**The maximum shift of a host atom, defect formation energy and outward shift of the neighbours of point defects in crystals that contain palladium from calculation**

Each row of the table is one of 13 point defects in crystals that contain palladium. The columns give the maximum shift of a host atom, defect formation energy and outward shift of the neighbours. All entries were obtained with r2SCAN in VASP.

| crystal | crystal structure | defect | max. shift of a host atom (Å) | defect formation energy (eV) | mean outward shift of neighbours (Å) |
|---|---|---|---|---|---|
| Mg4Pd3 | R-3 | Mg vacancy (next to 2 Mg and 6 Pd), cell of 27 atoms | 2.46 | -0.9 | -0.310 |
| Ga7Pd3 | Im-3m | Ga-on-Pd antisite, cell of 40 atoms | 0.19 | 0.4 | 0.095 |
| Y2Pd2Pb | P4/mbm | Pd-on-Pb antisite, cell of 30 atoms | 0.09 | 0.4 | -0.057 |
| CoNiPdSi6 | P3m1 | Pd-on-Ni antisite, cell of 36 atoms | 0.17 | 0.7 | 0.100 |
| ZnPd6Pb | P4/mmm | Pd vacancy (site 2 of 2), cell of 31 atoms | 0.11 | 1.0 | -0.030 |
| PdSbSe | P2_13 | Sb vacancy, cell of 23 atoms | 0.07 | 1.9 | 0.038 |
| PdPtSi | I-4m2 | Si vacancy, cell of 23 atoms | 0.08 | 2.0 | -0.027 |
| MgPd | CsCl type | Pd-on-Mg antisite, cell of 32 atoms | 0.07 | 2.3 | 0.036 |
| Al2Pd3 | I4/mmm | Al vacancy, cell of 24 atoms | 0.07 | 2.3 | -0.032 |
| HfPdSn | half-Heusler | Pd vacancy, cell of 23 atoms | 0.11 | 3.0 | -0.093 |
| CaPd3O4 | Pm-3n | O vacancy, cell of 31 atoms | 0.20 | 3.4 | -0.197 |
| NaPd3O4 | Pm-3n | Pd-on-Na antisite, cell of 32 atoms | 0.09 | 4.6 | -0.090 |
| K2PdCl4 | P4/mmm | K vacancy, cell of 27 atoms | 0.15 | 5.0 | 0.059 |

The maximum shifts of a host atom and the defect formation energies of these crystals appear unrelated.

Defect charge: neutral. Reference for exchanged atoms: the pure elements.